## Band gap and electron affinity in a set of films that contain iodine

What follows is a table of band gap and electron affinity for 10 films that contain iodine, computed with HSE06@PBE in GPAW 26.7.0. All calculations start from structures already relaxed with PBEsol.

| crystal | crystal structure | film | band gap (eV) | electron affinity (eV) |
|---|---|---|---|---|
| Cd2PI(11-20) | R3m | 4.3 Å | 3.0 | 3.15 |
| Zn2PI(11-20) | R3m | 4.0 Å | 3.5 | 2.94 |
| Mg2AsI(11-20) | P3m1 | 6.2 Å | 1.5 | 3.79 |
| KIO3(010) | P2_1/m | 12.7 Å | 4.7 | 2.39 |
| Ag2IBr(11-20) | R3m | 8.9 Å | 2.8 | 3.90 |
| PbI2(001) | rutile | 4.7 Å | 3.3 | 3.30 |
| AlGaAg2As2I2(100) | C2 | 6.1 Å | 1.8 | 3.36 |
| Na3Li3I2Cl4(110) | P2/m | 6.9 Å | 5.0 | 1.79 |
| Cs3I2Br(110) | P4/mmm | 9.4 Å | 4.5 | 1.20 |
| Rb2IBr(110) | P4/mmm | 17.7 Å | 5.0 | 1.42 |

Mostly, the crystals with a larger band gap show a smaller electron affinity. Na3Li3I2Cl4(110) goes against this: its band gap is larger than that of Cs3I2Br(110) (5.0 eV against 4.5 eV), yet its electron affinity is larger, 1.79 eV against 1.20 eV.